## Calculated volume per atom and formation energy for crystals of two elements

Values of volume per atom and formation energy for 11 crystals of two elements are given below. They were computed with UPET 0.3.1 using PET-OMAD-S. Unlike the other columns, mean atomic mass does not come from the calculations but from the formula.

| crystal | volume per atom (Å³) | mean atomic mass (u) | formation energy (eV/atom) |
|---|---|---|---|
| Si3C (Pmn2_1) | 14.60 | 24.1 | 0.116 |
| GaSi (NiAs type) | 17.77 | 48.9 | 0.277 |
| Ge5C3 (P-43m) | 14.32 | 49.9 | 0.565 |
| Ti5Nb (Cm) | 16.82 | 55.4 | 0.043 |
| P2Se5 (Fdd2) | 27.99 | 65.3 | 0.115 |
| TiMo (P2_1/m) | 15.45 | 71.9 | -0.109 |
| Zr5Nb (Pmm2) | 21.39 | 91.5 | 0.059 |
| RhRu3 (Cu3Au type) | 13.38 | 101.5 | 0.097 |
| TaGe2 (I4/mmm) | 15.92 | 108.7 | -0.242 |
| OsSi (P2_13) | 13.34 | 109.2 | -0.398 |
| AuPd3 (Cmmm) | 15.13 | 129.1 | -0.041 |

Of all entries, Ge5C3 has the highest formation energy, at 0.565 eV/atom, and OsSi the lowest, at -0.398 eV/atom. Crystals with a higher mean atomic mass tend to have a lower formation energy. The tendency does not hold for Ge5C3 compared with Si3C. Although Ge5C3 has the higher mean atomic mass (49.9 u, against 24.1 u for Si3C), its formation energy of 0.565 eV/atom is higher than the 0.116 eV/atom of Si3C. Another case: RhRu3 has a higher mean atomic mass than Ti5Nb (101.5 u vs. 55.4 u), while the formation energy of RhRu3 (0.097 eV/atom) is higher than that of Ti5Nb (0.043 eV/atom).